The table lists formation energy, volume per atom and density for 9 crystals that contain germanium, calculated with PET-MAD-S 1.6 in UPET.

```
crystal      structure  formation energy (eV/atom)  volume per atom (Å³)  density (g/cm³)
HfSiGeN4        P2_1/m                       -1.00                  13.0             6.13
LuPdGe          P6_3mc                       -0.96                  18.6            10.55
GePb3TeSe3          Cm                       -0.50                  30.7             7.16
CdGePbSe4          I-4                       -0.47                  32.0             5.25
MgGeSn2N4          I-4                       -0.07                  14.2             5.70
Ge2BiSb3Te8        R3m                        0.03                  30.3             6.81
Si3Ge4Sn         P-43m                        0.05                  23.1             4.44
Zr2Si3Ge5          R3m                        0.14                  24.0             4.36
Ge4C             I-4m2                        0.41                  17.9             5.62
```

A higher formation energy mostly goes with a lower density. This does not hold for GePb3TeSe3 and HfSiGeN4. Although GePb3TeSe3 has the higher formation energy (-0.50 eV/atom against -1.00 eV/atom), its density of 7.16 g/cm³ is higher than the 6.13 g/cm³ of HfSiGeN4. In a further exception, the formation energy of Ge2BiSb3Te8 is higher than that of CdGePbSe4, 0.03 eV/atom against -0.47 eV/atom, while its density is higher, 6.81 g/cm³ against 5.25 g/cm³. For the 3 entries that contain silicon, the mean density comes to 4.98 g/cm³, compared with 6.85 g/cm³ for the rest. Of all entries, LuPdGe has the highest density, at 10.55 g/cm³, and Zr2Si3Ge5 the lowest, at 4.36 g/cm³.